A table of elastic constant C12 and volume per atom for crystals of two elements

The table below lists the elastic constant C12 and volume per atom of 11 crystals of two elements, all calculated with PBEsol in VASP.

| crystal | structure | C12 (GPa) | volume per atom (Å³) |
|---|---|---|---|
| Be2B | antifluorite | 87.31 | 7.9 |
| CoCu | CsCl type | 197.72 | 10.9 |
| AlCu3 | Cu3Au type | 135.82 | 12.0 |
| Cu3Au | Cu3Au type | 147.30 | 12.8 |
| Al5Co | R-3c | 81.79 | 14.3 |
| PdSi2 | I4/mcm | 92.19 | 14.7 |
| NaZn3 | Cu3Au type | 36.44 | 17.0 |
| MgAg3 | Cu3Au type | 83.69 | 17.0 |
| Hf2Cu | I4/mmm | 76.85 | 18.0 |
| Lu2C | R-3m | 53.45 | 20.0 |
| Si3Ge5 | P-43m | 50.52 | 21.6 |

A larger volume per atom mostly goes with a lower elastic constant C12 in this table, although the trend is not strict. Not all crystals follow this pattern. The volume per atom is larger for Cu3Au (12.8 Å³) than for Be2B (7.9 Å³), whereas the elastic constant C12 of Cu3Au (147.30 GPa) is higher than that of Be2B (87.31 GPa). The volume per atom ranges from 7.9 Å³ for Be2B up to 21.6 Å³ for Si3Ge5.